# Bulk modulus, mean nearest-neighbour distance and Young's modulus in a set of crystals of space group Pm-3m

Using UPET 0.3.1 with PET-OMAD-S, the bulk modulus, mean nearest-neighbour distance and Young's modulus of 15 crystals of space group Pm-3m were calculated, and they are listed in the following table.

```
crystal,bulk modulus (GPa),mean nearest-neighbour distance (Å),Young's modulus (GPa)
Nb3InN4,237,2.2263,224
Lu4SeS3,57,2.7016,47
K4I3Cl,14,3.4287,17
Sn4As3P,74,2.8316,87
Sr4Te3S,42,3.2347,60
BaPb3F8,75,2.5725,54
YAl3N4,210,2.1747,382
K4BrF3,22,2.9042,32
Si4GeSn3,73,2.7452,77
K3AgBr4,17,3.1501,22
ScHf3N4,242,2.2421,410
Ca4Se3O,56,2.8371,94
Rb3AgBr4,22,3.2818,22
Zr4As3N,138,2.6195,160
K3NaH4,14,2.7231,28
```

As a tendency, the bulk modulus decreases as the mean nearest-neighbour distance increases, so crystals with a larger mean nearest-neighbour distance mostly show a lower bulk modulus. Sr4Te3S and K3NaH4 break the pattern. The mean nearest-neighbour distance is 3.2347 Å for Sr4Te3S and 2.7231 Å for K3NaH4, yet the bulk modulus of Sr4Te3S, 42 GPa, is higher than the 14 GPa of K3NaH4. The mean nearest-neighbour distance ranges from 2.1747 Å for YAl3N4 to 3.4287 Å for K4I3Cl.